### Point defects in crystals that contain copper: maximum atomic spin moment and density of states near the Fermi level

Each of the 15 point defects in crystals that contain copper below appears with its maximum atomic spin moment and density of states near the Fermi level. The values come from calculations with r2SCAN in the unnamed code. We take the geometries from an earlier relaxation with PBEsol.

```
crystal	crystal structure	defect	max. spin moment of an atom (μB)	DOS within 0.4 eV of the Fermi level (states/eV per atom)
MnCuSb	I-4m2	Cu-on-Sb antisite, cell of 24 atoms	4.2	0.269
MnCu2SnS4	I-42m	Cd-doped, cell of 32 atoms	4.0	0.146
CoCuAg	P3m1	11.1% Mn	3.8	0.495
MnCuO2	C2/m	Mg-doped, cell of 36 atoms	3.3	0.154
Sr3Fe2CuO6	P4/mmm	O interstitial, cell of 49 atoms	3.3	0.234
Fe2Co3Cu3	P4mm	16.7% Zn	2.9	0.670
Co5Cu	Pmn2_1	10% Fe	2.8	0.723
Cu3Sn	P6_3/mmc	Fe-doped, cell of 24 atoms	2.7	0.286
Cr2CuS4	spinel	Cu vacancy, cell of 27 atoms	2.6	0.365
CoCuPt2	Pmmm	Pt vacancy, cell of 31 atoms	2.3	0.627
CoNiCu	P3m1	Co-on-Ni antisite, cell of 27 atoms	2.0	0.835
Co7Cu3	Amm2	7.14% Ni	1.9	0.727
Co4Cu3	P3m1	16.7% Ni	1.9	0.650
AlCoNiCu	I-4m2	Ni vacancy, cell of 31 atoms	1.6	0.635
Ni7Cu	Fm-3m	Zn-doped, cell of 32 atoms	0.9	1.062
```

Crystals with a higher density of states near the Fermi level tend to have a smaller maximum atomic spin moment. Compare Fe2Co3Cu3 with 16.7% Zn with the Cu vacancy in Cr2CuS4: the density of states near the Fermi level of Fe2Co3Cu3 with 16.7% Zn, 0.670 states/eV per atom, exceeds that of the Cu vacancy in Cr2CuS4, 0.365 states/eV per atom, yet the maximum atomic spin moment of Fe2Co3Cu3 with 16.7% Zn, 2.9 μB, is larger than the 2.6 μB of the Cu vacancy in Cr2CuS4. At the top of the range in maximum atomic spin moment stands the Cu-on-Sb antisite in MnCuSb with 4.2 μB. At the bottom stands Zn-doped Ni7Cu with 0.9 μB. A mean maximum atomic spin moment of 1.5 μB characterizes the 3 crystals that contain nickel, while the remaining crystals average 3.0 μB.